Calculated elastic constant C44, volume per atom, elastic constant C13 and elastic constant C12 of crystals that contain zinc

For 6 crystals that contain zinc, we worked out the elastic constant C44, volume per atom, elastic constant C13 and elastic constant C12. The method was r2SCAN, and the program was the unnamed code. The table shows the values.

| crystal | C44 (GPa) | volume per atom (Å³) | C13 (GPa) | C12 (GPa) |
|---|---|---|---|---|
| NaZnGe (P4/nmm) | 24 | 20.1 | 31 | 19 |
| MgZn2Se3 (P3m1) | 20 | 23.9 | 36 | 42 |
| Zn5CdS6 (P3m1) | 25 | 20.5 | 45 | 55 |
| ZnGeP2 (I-42d) | 71 | 19.9 | 60 | 57 |
| HfZn2Ga (P4/mmm) | 82 | 16.0 | 71 | 83 |
| MgHf2ZnO6 (R3) | 53 | 11.5 | 92 | 152 |

Of all the crystals, MgZn2Se3 has the largest volume per atom (23.9 Å³). MgHf2ZnO6 has the smallest volume per atom (11.5 Å³). There is a trend in the table. Crystals with a higher elastic constant C13 tend to have a smaller volume per atom. MgZn2Se3 and NaZnGe go against this trend. The elastic constant C13 of MgZn2Se3 is higher (36 GPa against 31 GPa). But its volume per atom is larger (23.9 Å³ against 20.1 Å³).